The table covers 10 crystals of space group R32 that contain nitrogen. Its columns give the formation energy and transverse speed of sound. Every value comes from a calculation with PBEsol in VASP.

<table>
<tr><th>crystal</th><th>formation energy (eV/atom)</th><th>transverse speed of sound (km/s)</th></tr>
<tr><td>TaV2N3</td><td>-1.362</td><td>5.09</td></tr>
<tr><td>TaNb2N3</td><td>-1.374</td><td>4.73</td></tr>
<tr><td>Sc5AlN6</td><td>-1.817</td><td>4.44</td></tr>
<tr><td>Ta2NbN3</td><td>-1.368</td><td>4.37</td></tr>
<tr><td>TaMo2N3</td><td>-0.814</td><td>4.26</td></tr>
<tr><td>Ta2MoN3</td><td>-1.089</td><td>4.04</td></tr>
<tr><td>Ta3C2N</td><td>-0.641</td><td>3.66</td></tr>
<tr><td>TaW2N3</td><td>-0.656</td><td>3.62</td></tr>
<tr><td>W3P2N</td><td>-0.193</td><td>2.71</td></tr>
<tr><td>W3PN2</td><td>-0.097</td><td>1.92</td></tr>
</table>

Crystals with a higher formation energy mostly have a lower transverse speed of sound. Check TaV2N3 and Sc5AlN6 for yourself. TaV2N3 has the higher formation energy (-1.362 eV/atom, against -1.817 eV/atom for Sc5AlN6), yet its transverse speed of sound (5.09 km/s) is higher than that of Sc5AlN6 (4.44 km/s). For TaV2N3, the transverse speed of sound is 5.09 km/s. No other crystal here reaches that. At the other end stands W3PN2, with 1.92 km/s.